### Volume per atom, Poisson's ratio, shear modulus and bulk modulus for a set of crystals that contain nitrogen

For 20 crystals that contain nitrogen, the volume per atom, Poisson's ratio, shear modulus and bulk modulus were calculated with PET-OMAD-S, using UPET, and are given in the following table.

| crystal | structure | volume per atom (Å³) | Poisson's ratio | shear modulus (GPa) | bulk modulus (GPa) |
|---|---|---|---|---|---|
| ZrHfMo4N6 | P312 | 10.42 | 0.2561 | 179 | 307.45 |
| Hf3CN2 | C2/m | 11.66 | 0.2293 | 167 | 252.20 |
| Ti3VC2N2 | R3m | 9.32 | 0.2407 | 164 | 261.69 |
| Hf3Ti5N8 | Pmmm | 10.19 | 0.2519 | 155 | 260.50 |
| TaVN | P4/nmm | 11.33 | 0.2598 | 154 | 268.98 |
| Zr2NbCN2 | P3m1 | 11.59 | 0.2536 | 146 | 247.29 |
| YSc2AlN4 | Pmmm | 11.29 | 0.2193 | 135 | 195.96 |
| Hf3InN4 | Pm-3m | 11.76 | 0.2629 | 129 | 229.42 |
| Sc2AlInN4 | C2/m | 10.81 | 0.2546 | 120 | 204.05 |
| Si3Ge3N8 | P3 | 11.44 | 0.2702 | 107 | 196.75 |
| AlGa5N6 | P3m1 | 11.23 | 0.2646 | 104 | 185.83 |
| HfN | zinc blende | 14.37 | 0.3299 | 74 | 194.12 |
| HfN | wurtzite | 14.35 | 0.3379 | 71 | 195.50 |
| Sc4Ga3PN8 | Pm | 12.33 | 0.3491 | 50 | 148.06 |
| AlGa4P4N | R3m | 18.06 | 0.2854 | 45 | 90.77 |
| VZn3N3 | P6_3/mmc | 11.89 | 0.3405 | 43 | 120.44 |
| Ta2Zn3CdN6 | C2 | 11.91 | 0.3780 | 26 | 96.21 |
| BaSrBrN | P2/m | 26.37 | 0.2804 | 21 | 41.61 |
| Sn2NCl | R-3m | 19.77 | 0.3530 | 20 | 60.08 |
| Zn2P3C2N | Cc | 19.98 | 0.3082 | 13 | 30.40 |

A higher shear modulus goes, as a rule, with a smaller volume per atom. The tendency does not hold for Hf3CN2 and Sc2AlInN4. With a shear modulus of 167 GPa, Hf3CN2 exceeds Sc2AlInN4 (120 GPa), but the volume per atom of Hf3CN2, 11.66 Å³, is larger than that of Sc2AlInN4, 10.81 Å³. The largest volume per atom in the table belongs to BaSrBrN, with 26.37 Å³, and the smallest to Ti3VC2N2, with 9.32 Å³. Averaged over the 3 crystals that contain phosphorus, the volume per atom is 16.79 Å³, compared with 12.92 Å³ for the others.